## Mean nearest-neighbour distance and minimum direct gap of crystals that contain oxygen

For 10 crystals that contain oxygen we calculated the mean nearest-neighbour distance and minimum direct gap with MS-PBEl, using VASP. The results are collected in the table below.

```
crystal	structure	mean nearest-neighbour distance (Å)	minimum direct gap (eV)
LiYO2	P6_3/mmc	1.91	3.82
Hf3SnO8	Immm	2.08	3.06
AlAgO2	P6_3/mmc	1.98	2.82
YScV2O8	I-4	1.83	2.79
ScZnGaO4	R3m	1.99	2.57
NaSr2AuO4	P4/mmm	2.22	1.87
Sr2AgAuO4	C2/m	2.18	1.84
Sr2LiAuO4	P4/mmm	2.19	1.70
Sr2CuAuO4	C2/m	2.10	1.49
CaInAsO	P6_3mc	2.31	1.02
```

Broadly speaking, the mean nearest-neighbour distance and the minimum direct gap move in opposite directions: where the former is larger, the latter is usually smaller. NaSr2AuO4 and Sr2CuAuO4 depart from this pattern: with 2.22 Å against 2.10 Å, NaSr2AuO4 has the larger mean nearest-neighbour distance, yet its minimum direct gap of 1.87 eV is larger than the 1.49 eV found for Sr2CuAuO4. LiYO2 shows the largest minimum direct gap (3.82 eV) and CaInAsO the smallest (1.02 eV).